The table lists the Fermi velocity and density of states near the Fermi level of 7 crystals of two elements, calculated with AM05 in Elk 10.4.9. The geometries used here had been relaxed with PBE. The mean atomic mass in the table is taken from the chemical formula, not from the calculations.

| crystal | structure | mean atomic mass (u) | mean Fermi velocity (×10⁵ m/s) | DOS within 0.2 eV of the Fermi level (states/eV per atom) |
|---|---|---|---|---|
| NbC | rock salt | 52.46 | 8.043 | 0.370 |
| IrRu | P4/mmm | 146.64 | 6.699 | 0.925 |
| LaHg2 | P6/mmm | 180.03 | 5.084 | 0.761 |
| NbGa3 | I4/mmm | 75.52 | 3.288 | 0.168 |
| Ta2Cu | P4/mmm | 141.82 | 4.385 | 0.638 |
| CoSi2 | fluorite | 38.37 | 7.394 | 0.350 |
| InP | rock salt | 72.90 | 7.206 | 0.558 |

Of the crystals listed, IrRu has the highest density of states near the Fermi level (0.925 states/eV per atom) and NbGa3 the lowest density of states near the Fermi level (0.168 states/eV per atom). As a rule, though with exceptions, the crystals with a higher mean atomic mass also have a higher density of states near the Fermi level. NbGa3 and NbC run against this tendency: NbGa3 has the higher mean atomic mass (75.52 u against 52.46 u), yet its density of states near the Fermi level is lower (0.168 states/eV per atom against 0.370 states/eV per atom).